For 10 crystals that contain yttrium, the minimum direct gap and effective electron mass were calculated with TPSS, using VASP 6.6.1, and are given below. Before these calculations, all structures had been relaxed with r2SCAN. Unlike the other columns, the mean atomic mass followed directly from the chemical formula.

```
crystal           minimum direct gap (eV)  mean atomic mass (u)  electron mass (mₑ)
YScIn2N4 (I-4m2)                    1.323                 52.44                 0.2
Y2CdP2Br2 (R3m)                     0.596                 73.14                 0.2
KYSn2O6 (P4/mmm)                    2.582                 46.14                 0.2
YSc2InN4 (Cmmm)                     0.810                 43.71                 0.3
YGaO3 (P6_3/mmc)                    3.103                 41.33                 0.3
Y2MgP2Br2 (R3m)                     1.390                 60.55                 0.4
Y2O3 (P-42_1c)                      3.804                 45.16                 0.5
KYHf2O6 (P4/mmm)                    3.556                 58.10                 0.5
KYZr2O6 (P4/mmm)                    3.174                 40.64                 0.5
LaYMgO4 (I4mm)                      2.879                 45.16                 0.5
```

Crystals with a larger minimum direct gap mostly had a larger effective electron mass as well. KYSn2O6 and YSc2InN4 went against this. With a minimum direct gap of 2.582 eV, KYSn2O6 exceeded YSc2InN4, at 0.810 eV, yet the effective electron mass of KYSn2O6 was 0.2 mₑ and thus smaller than the 0.3 mₑ of YSc2InN4. Of the crystals in the table, Y2O3 had the largest minimum direct gap, at 3.804 eV, and Y2CdP2Br2 the smallest, at 0.596 eV. A mean minimum direct gap of 3.183 eV was found for the 6 crystals that contain oxygen, compared with 1.030 eV for the remaining ones.